Here we look at 16 crystals that contain boron. Their net spin moments per atom, given in the table, come from calculations with WC carried out in FLEUR MaX-R8.1. The calculations were done on structures relaxed beforehand with a separate method, PBE. The mean atomic mass is simply obtained from the formula of each crystal, not from the calculations.

| crystal | mean atomic mass (u) | net moment per atom (μB) |
|---|---|---|
| CrMoB4 (P6/mmm) | 31.86 | 0.00 |
| Zr2FeB2 (P4/mbm) | 51.98 | 0.06 |
| Mn2AlB2 (Cmmm) | 31.70 | 0.14 |
| CoNi2PtB2 (Fmm2) | 65.50 | 0.16 |
| FeCoB2 (Amm2) | 34.10 | 0.20 |
| FeNiB2 (I-4m2) | 34.04 | 0.25 |
| Fe3NiB4 (Pm) | 33.68 | 0.31 |
| FeCoB2 (I-4m2) | 34.10 | 0.40 |
| MnCoB2 (Amm2) | 33.87 | 0.42 |
| FeMoB2 (I4_1md) | 43.35 | 0.43 |
| MnMoB2 (I4_1md) | 43.13 | 0.44 |
| FeCoNi2B2 (Fmm2) | 42.30 | 0.51 |
| CoBC (P-6m2) | 27.25 | 0.54 |
| FeNiB (Fmmm) | 41.78 | 0.62 |
| FeCoB (Amm2) | 41.86 | 0.94 |
| HoB2 (P6/mmm) | 62.18 | 1.27 |

If we compare the net spin moment per atom with the mean atomic mass, no clear pattern emerges from these crystals. The net spin moment per atom is largest for HoB2, at 1.27 μB, and smallest for CrMoB4, at 0.00 μB.